Density of states near the Fermi level and maximum shift of a host atom of point defects in crystals that contain lanthanum

We list below the density of states near the Fermi level and maximum shift of a host atom of 9 point defects in crystals that contain lanthanum. None of these numbers is measured: all come from r2SCAN+D3(BJ) calculations run in the unnamed code.

| crystal | crystal structure | defect | DOS within 0.4 eV of the Fermi level (states/eV per atom) | max. shift of a host atom (Å) |
|---|---|---|---|---|
| LaY | R3m | C interstitial, cell of 25 atoms | 1.39 | 0.131 |
| Th3LaZn2 | Fmm2 | Zn vacancy, cell of 23 atoms | 1.08 | 0.113 |
| La2C3 | I-43d | C vacancy, cell of 39 atoms | 0.52 | 0.366 |
| La4InTe3 | I4/mmm | In interstitial, cell of 33 atoms | 0.48 | 0.411 |
| La2Al2I | P6_3/mmc | La vacancy, cell of 29 atoms | 0.46 | 0.076 |
| La2CuIr4Si3 | P-4m2 | O interstitial, cell of 31 atoms | 0.43 | 0.646 |
| LaCu7O12 | Im-3 | Cu vacancy (6-fold site), cell of 39 atoms | 0.40 | 0.179 |
| LaSb | rock salt | La vacancy, cell of 31 atoms | 0.34 | 0.034 |
| LaIrSi3 | I4mm | Ir vacancy, cell of 44 atoms | 0.30 | 0.145 |

Of all the crystals in the table, the C interstitial in LaY has the highest density of states near the Fermi level, 1.39 states/eV per atom, and the Ir vacancy in LaIrSi3 the lowest, 0.30 states/eV per atom. If we sort the crystals by density of states near the Fermi level, their maximum shift of a host atom follows no clear pattern.